# Calculated densities of states near the Fermi level for crystals that contain silicon

The 6 crystals that contain silicon in the table come with their densities of states near the Fermi level. These are LDA results from GPAW. We did not relax the structures again here. They had already been relaxed with PBEsol. The mean atomic mass is not a calculated result. It follows from the formula.

```
crystal            mean atomic mass (u)  DOS within 0.2 eV of the Fermi level (states/eV per atom)
Si5Pb3 (P3m1)                      95.3                                                        0.3
TaSiC2 (P3m1)                      58.3                                                        0.3
NbSi2 (P6_222)                     49.7                                                        0.4
Co3NiSi3Ge (Pm)                    49.0                                                        0.4
TiIrSi2 (P2_1/m)                   74.1                                                        0.5
Hf3Co3Si2Ge (P-6)                  93.5                                                        0.7
```

Sorting by mean atomic mass does not bring any clear order into the density of states near the Fermi level. Si5Pb3 has a mean atomic mass of 95.3 u and Hf3Co3Si2Ge one of 93.5 u. Their density of states near the Fermi level values, 0.3 states/eV per atom and 0.7 states/eV per atom, lie well apart.